For 10 crystals that contain phosphorus, the densities of states near the Fermi level were calculated with AM05 using VASP 6.6.1. The results are collected in the following table. Prior to these calculations, all structures had been relaxed using r2SCAN. Unlike the other columns, the mean atomic mass is not obtained from the calculations but from the composition.

| crystal | structure | DOS within 0.2 eV of the Fermi level (states/eV per atom) | mean atomic mass (u) |
|---|---|---|---|
| Sc2PCl | Fmmm | 0.75 | 39 |
| Hf2PC | R3m | 0.49 | 100 |
| TaWMo2P4 | Pmm2 | 0.45 | 85 |
| LuYP4C4 | P4/m | 0.44 | 44 |
| KSrNbPO6 | F-43m | 0.39 | 35 |
| AlBiAsP | R3m | 0.29 | 85 |
| GaNi5P | P4/mmm | 0.18 | 56 |
| GaIn4Bi2P3 | Imm2 | 0.09 | 104 |
| GaIn3Sb2P2 | R3m | 0.04 | 90 |
| Al2Ga2PN3 | Cm | 0.03 | 33 |

Sc2PCl shows the highest density of states near the Fermi level, 0.75 states/eV per atom, whereas Al2Ga2PN3 shows the lowest, 0.03 states/eV per atom. No clear relation between the density of states near the Fermi level and the mean atomic mass is apparent in this table.